Using the unnamed code with r2SCAN, we computed the mean nearest-neighbour distance and work function of 10 films with (100) faces that contain silicon. The table summarizes the results.

```
crystal               crystal structure                     film  mean nearest-neighbour distance (Å)  work function (eV)
HfNi2Si2(100)                    I4/mmm                    7.4 Å                                 2.34                4.73
YNi2Si2(100)                     I4/mmm                    7.9 Å                                 2.37                4.21
HfTiSi3Ge(100)                       C2                    6.4 Å                                 2.58                4.15
Ca5Co6Pd4Si10(100)                    –  10 Å, Pd at the surface                                 2.42                4.04
Zr3Si(100)                       P4_2/n                   10.9 Å                                 2.75                3.47
Ni5Pd5Pt2Si5Ge3(100)                  –   8 Å, Pt at the surface                                 2.32                4.88
Ti2Pt6Si3Ge(100)                      –   8 Å, Ti at the surface                                 2.47                4.61
ZrNi2Si2(100)                    I4/mmm                    7.5 Å                                 2.34                4.62
BaPdSiGe2(100)                     I4mm                    6.8 Å                                 2.68                3.61
Ti2Ta3NbSi6(100)                      –  10 Å, Nb at the surface                                 2.57                4.06
```

The largest work function in the table belongs to Ni5Pd5Pt2Si5Ge3(100) (4.88 eV), the smallest to Zr3Si(100) (3.47 eV). Across the table, work function and mean nearest-neighbour distance mostly move in opposite directions, a larger work function usually meaning a smaller mean nearest-neighbour distance. Compare HfTiSi3Ge(100) and Ca5Co6Pd4Si10(100): HfTiSi3Ge(100) has the larger work function, 4.15 eV against 4.04 eV, yet its mean nearest-neighbour distance of 2.58 Å is larger than the 2.42 Å found for Ca5Co6Pd4Si10(100). The 4 crystals that contain nickel have a mean work function of 4.61 eV, the others 3.99 eV.